**Computed maximum zone-centre phonon frequency without LO shift, mean nearest-neighbour distance, minimum optical phonon frequency and density for crystals of three elements**

We ran MACE-MPA-0 in MACE on 10 crystals of three elements. What came out is the maximum zone-centre phonon frequency without LO shift, mean nearest-neighbour distance, minimum optical phonon frequency and density you see in the table.

<table>
<tr><th>crystal</th><th>structure</th><th>max. phonon at Γ, no LO shift (cm⁻¹)</th><th>mean nearest-neighbour distance (Å)</th><th>min. optical phonon at Γ (cm⁻¹)</th><th>density (g/cm³)</th></tr>
<tr><td>Ga2B3P5</td><td>Imm2</td><td>488</td><td>2.0638</td><td>85.4</td><td>3.714</td></tr>
<tr><td>ThGa2C</td><td>R-3m</td><td>898</td><td>2.1215</td><td>-230.7</td><td>8.411</td></tr>
<tr><td>Hf5MoC4</td><td>P-3m1</td><td>600</td><td>2.2284</td><td>-33.3</td><td>11.684</td></tr>
<tr><td>BeSnP2</td><td>I-42d</td><td>510</td><td>2.2779</td><td>106.7</td><td>3.935</td></tr>
<tr><td>AlGaS3</td><td>R32</td><td>350</td><td>2.4056</td><td>75.6</td><td>3.515</td></tr>
<tr><td>Al3Co3Ni2</td><td>P4mm</td><td>360</td><td>2.4309</td><td>108.8</td><td>6.515</td></tr>
<tr><td>FeCoNi6</td><td>Pmm2</td><td>276</td><td>2.4845</td><td>138.8</td><td>8.776</td></tr>
<tr><td>MgTiSe3</td><td>Cm</td><td>279</td><td>2.5381</td><td>28.5</td><td>4.470</td></tr>
<tr><td>ZrMoSi4</td><td>F222</td><td>369</td><td>2.6005</td><td>139.9</td><td>5.516</td></tr>
<tr><td>W2Si3Ge</td><td>Cm</td><td>381</td><td>2.6124</td><td>124.5</td><td>10.428</td></tr>
</table>

What about the mean nearest-neighbour distance and the density? In this table I don't see a clear link between them.

The table lists phonon frequencies. A negative number in it is really an imaginary frequency. And an imaginary frequency means the structure isn't stable in this form.